### Elastic constant C33, elastic constant C13 and Debye temperature calculated for crystals that contain copper

The table contains 9 crystals that contain copper together with their elastic constant C33, elastic constant C13 and Debye temperature, which were calculated with PET-OMat-S in UPET. Whether each of these crystals can be made was not shown by these calculations, and a few of them exist only on paper.

| crystal | C33 (GPa) | C13 (GPa) | elastic Debye temperature (K) |
|---|---|---|---|
| CdCuSe2 (R3m) | 81.2 | 43.2 | 159.16 |
| CoCu2GeTe4 (I-42m) | 45.4 | 30.3 | 169.91 |
| Cu2SbBr (R-3m) | 101.6 | 37.4 | 201.98 |
| CsCu4As3 (P4/mmm) | 46.4 | 28.2 | 204.69 |
| Al2CuAsTe2 (I-4m2) | 80.4 | 43.3 | 272.36 |
| Cu8Ru (I4/mmm) | 175.8 | 141.6 | 336.32 |
| Al3Ni3CuPt (P4mm) | 187.2 | 154.3 | 377.46 |
| V3Cu2 (I4/mmm) | 260.6 | 115.4 | 402.84 |
| Fe2Co3Cu3 (P-4m2) | 214.0 | 139.4 | 417.15 |

Crystals with a higher elastic constant C33 tended to have a higher Debye temperature as well. This did not hold for CdCuSe2 and CsCu4As3. The elastic constant C33 of CdCuSe2 was higher, 81.2 GPa against 46.4 GPa, yet its Debye temperature was lower, 159.16 K against 204.69 K. Another exception was Cu2SbBr compared with Al2CuAsTe2. With 101.6 GPa, Cu2SbBr had the higher elastic constant C33 (against 80.4 GPa for Al2CuAsTe2), yet we obtained a lower Debye temperature for Cu2SbBr, 201.98 K against 272.36 K. For CdCuSe2 and Al2CuAsTe2, the elastic constant C33 was nearly equal, 81.2 GPa against 80.4 GPa, yet the Debye temperature differed clearly, 159.16 K against 272.36 K. Fe2Co3Cu3 had the highest Debye temperature of all the crystals, 417.15 K, whereas the Debye temperature of CdCuSe2 was the lowest, 159.16 K.